## Worked example: mean nearest-neighbour distance, minimum direct gap and formation energy for crystals of space group Amm2

Each row of the table is one of 10 crystals of space group Amm2. The columns give mean nearest-neighbour distance, minimum direct gap and formation energy, calculated with LDA and the program Quantum ESPRESSO 7.5.

\begin{tabular}{lrrr}
\hline
crystal & mean nearest-neighbour distance (Å) & minimum direct gap (eV) & formation energy (eV/atom) \\
\hline
ZrTiPb2O6 & 2.0272 & 2.18 & -2.717 \\
ZrGeO3 & 1.9354 & 2.96 & -2.640 \\
Sr2HfTiO6 & 2.0516 & 2.85 & -3.635 \\
Al4AsP3 & 2.3622 & 1.28 & -0.565 \\
Ga4AsP3 & 2.3445 & 1.25 & -0.380 \\
Sr2LaNbO6 & 2.0696 & 1.84 & -3.177 \\
SrZrO3 & 2.1267 & 3.69 & -3.634 \\
In4AsP3 & 2.5320 & 0.26 & -0.207 \\
BaSrZr2O6 & 2.1843 & 3.49 & -3.656 \\
Sr2ScNbO6 & 2.0791 & 1.51 & -3.467 \\
\hline
\end{tabular}

The formation energy and the minimum direct gap are roughly opposed here. A higher formation energy generally comes with a smaller minimum direct gap. ZrGeO3 and Sr2ScNbO6 run against this tendency. Although ZrGeO3 has the higher formation energy (-2.640 eV/atom, compared with -3.467 eV/atom for Sr2ScNbO6), its minimum direct gap of 2.96 eV is larger than the 1.51 eV of Sr2ScNbO6. Look at Al4AsP3 -0.565 eV/atom, Ga4AsP3 -0.380 eV/atom, In4AsP3 -0.207 eV/atom. The crystals differ only in one element, which descends its group. The formation energy increases throughout.